## Computed surface energy, density of states near the Fermi level and work function of films that contain tellurium

Below are the surface energy, density of states near the Fermi level and work function of 11 films that contain tellurium. All values come from r2SCAN calculations run in GPAW 26.7.0.

```
crystal            crystal structure    film  surface energy (J/m²)  DOS within 0.2 eV of the Fermi level (states/eV per atom)  work function (eV)
ReMoTe2S2(110)                  Imm2  15.0 Å                   0.45                                                      0.312                4.68
GaInTe2(11-20)                  R-3m   8.5 Å                   0.19                                                      0.353                4.74
Ta4InTe4Se4(001)               F-43m  16.5 Å                   0.18                                                      0.416                4.86
Al2GaInTe3Se(010)               Immm  14.6 Å                   0.28                                                      0.418                4.19
In2TeSe(11-20)                  R-3m   4.2 Å                   0.27                                                      0.430                4.90
NiTeSe(11-20)                   P3m1   9.3 Å                   0.64                                                      0.455                4.89
GaSnTe2(110)                  P4/mmm  15.2 Å                   0.19                                                      0.457                4.71
RhTe2(001)                      Pa-3   9.6 Å                   0.44                                                      0.481                4.54
ReTe2(001)                      Pa-3  13.1 Å                   0.62                                                      0.512                4.75
Zr5Te4(110)                     I4/m  22.8 Å                   0.49                                                      0.558                3.57
PdTe(11-20)                NiAs type  10.4 Å                   0.53                                                      0.560                4.72
```

Of the crystals in the table, In2TeSe(11-20) has the largest work function, at 4.90 eV, and Zr5Te4(110) has the smallest work function, at 3.57 eV. The data give no clear connection between work function and density of states near the Fermi level. With work function values of 4.74 eV and 4.72 eV, GaInTe2(11-20) and PdTe(11-20) are close in work function. Their density of states near the Fermi level values, 0.353 states/eV per atom and 0.560 states/eV per atom, are not.